### Table of crystals of space group P4/mmm with density, volume per atom, basal-plane Drude plasma energy and product of resistivity and mean free path

Below are 9 crystals of space group P4/mmm. Their density, volume per atom, basal-plane Drude plasma energy and product of resistivity and mean free path were calculated with PBEsol. The program was VASP.

```
crystal   density (g/cm³)  volume per atom (Å³)  basal-plane Drude plasma energy (eV)  resistivity × mean free path (×10⁻¹⁶ Ω m²)
NbWMo2             12.245                15.888                                 7.814                                       7.431
TaAlPt2            16.491                15.057                                 5.986                                       8.893
VWSi4               7.417                12.953                                 3.933                                      18.792
Cu5Ag               9.590                12.282                                 8.473                                       7.473
BaPd2P2             6.867                19.932                                 4.734                                      21.943
Ta3AlRu2           13.355                15.997                                 4.607                                      12.749
TiAl2Cu             4.797                14.312                                 4.182                                      13.084
FeW                14.849                13.402                                 4.550                                       9.935
In4AgAu             9.042                23.387                                 7.506                                      10.927
```

The product of resistivity and mean free path and the density tend to move in opposite directions. There may be exceptions. The tendency does not hold for TaAlPt2 and NbWMo2. The product of resistivity and mean free path of TaAlPt2 is 8.893 ×10⁻¹⁶ Ω m², that of NbWMo2 is 7.431 ×10⁻¹⁶ Ω m². The density of TaAlPt2 is 16.491 g/cm³, that of NbWMo2 is 12.245 g/cm³, so it is higher for TaAlPt2. TaAlPt2 has the highest density, with 16.491 g/cm³. TiAl2Cu has the lowest, with 4.797 g/cm³.